## Calculated band gap and effective hole mass of crystals of three elements

The table below lists band gap and effective hole mass for 8 crystals of three elements. All values were calculated with mBJ in VASP. All structures had been relaxed with PBEsol before these calculations.

<table>
<tr><th>crystal</th><th>structure</th><th>band gap (eV)</th><th>hole mass (mₑ)</th></tr>
<tr><td>Al5Sb3As2</td><td>I-4m2</td><td>1.447</td><td>0.25</td></tr>
<tr><td>Zr2SN2</td><td>P-3m1</td><td>1.173</td><td>0.51</td></tr>
<tr><td>BiSbSe3</td><td>Cc</td><td>0.589</td><td>0.55</td></tr>
<tr><td>MgBeSe2</td><td>P3m1</td><td>3.817</td><td>0.71</td></tr>
<tr><td>MgGeN2</td><td>R-3m</td><td>3.747</td><td>0.75</td></tr>
<tr><td>TiSi4C5</td><td>R3m</td><td>1.521</td><td>0.79</td></tr>
<tr><td>SrCN2</td><td>R-3m</td><td>5.535</td><td>1.07</td></tr>
<tr><td>MgSiN2</td><td>Pna2_1</td><td>5.489</td><td>1.70</td></tr>
</table>

In this set, the effective hole mass spans 0.25 mₑ (Al5Sb3As2) to 1.70 mₑ (MgSiN2). The effective hole mass and the band gap broadly rise together: where the effective hole mass is larger, the band gap is mostly larger. Compare BiSbSe3 and Al5Sb3As2: the effective hole mass is larger for BiSbSe3 (0.55 mₑ against 0.25 mₑ), while the band gap of BiSbSe3 is smaller (0.589 eV against 1.447 eV). Another counterexample comes from TiSi4C5 and MgBeSe2. Although TiSi4C5 shows the larger effective hole mass of the two, at 0.79 mₑ against 0.71 mₑ, its band gap is smaller, with 1.521 eV for TiSi4C5 and 3.817 eV for MgBeSe2. The 4 crystals that contain nitrogen have a mean effective hole mass of 1.01 mₑ, compared with 0.57 mₑ for the rest.